The volume per atom and density of states near the Fermi level of crystals of four elements

The table collects calculated volume per atom and density of states near the Fermi level for 12 crystals of four elements. The method was N12, and the program VASP 6.6.1. The mean atomic mass needs no calculation of this kind, since it follows from the formula alone. Calculations of this kind do not show whether all of these crystals can actually be made, and some of them exist only on paper.

```
crystal              volume per atom (Å³)  DOS within 0.2 eV of the Fermi level (states/eV per atom)  mean atomic mass (u)
Ga2In2Bi3As (Pmm2)                  32.85                                                       0.13                 133.9
CdCu2PbTe4 (I-42m)                  30.74                                                       0.23                 119.6
Zn2Pb2As3P (C2)                     25.67                                                       0.04                 100.1
Sc3Al3Ga2Pt (P-62m)                 17.21                                                       0.27                  61.1
Sc3Al3Ga2Ru (P-62m)                 17.17                                                       0.55                  50.7
Sc3Al3Ga2Ir (P-62m)                 17.12                                                       0.38                  60.8
Zr2NbSiC4 (P3m1)                    13.76                                                       0.37                  43.9
Hf2NbSiC4 (P3m1)                    13.49                                                       0.40                  65.8
Ba2LiRuO6 (Fm-3m)                   12.79                                                       0.59                  47.9
Sr2LiRuO6 (I4/m)                    11.75                                                       0.52                  37.9
ZrWMoN3 (Imm2)                      10.99                                                       0.51                  68.8
Ca2LiRuO6 (I4/m)                    10.85                                                       0.45                  28.4
```

- The density of states near the Fermi level ranges from 0.04 states/eV per atom for Zn2Pb2As3P to 0.59 states/eV per atom for Ba2LiRuO6.
- By and large, the density of states near the Fermi level falls as the volume per atom rises in this table, so that a larger volume per atom usually means a lower density of states near the Fermi level.
- An exception is Sc3Al3Ga2Ru: its volume per atom is larger than that of Hf2NbSiC4 (17.17 Å³ against 13.49 Å³), yet its density of states near the Fermi level is higher (0.55 states/eV per atom against 0.40 states/eV per atom).
- Dividing the table into the 4 crystals that contain ruthenium and those that do not gives mean density of states near the Fermi level values of 0.53 states/eV per atom and 0.29 states/eV per atom respectively.
- Sc3Al3Ga2Pt and Sc3Al3Ga2Ru have nearly the same volume per atom (17.21 Å³ and 17.17 Å³), but clearly different density of states near the Fermi level (0.27 states/eV per atom and 0.55 states/eV per atom).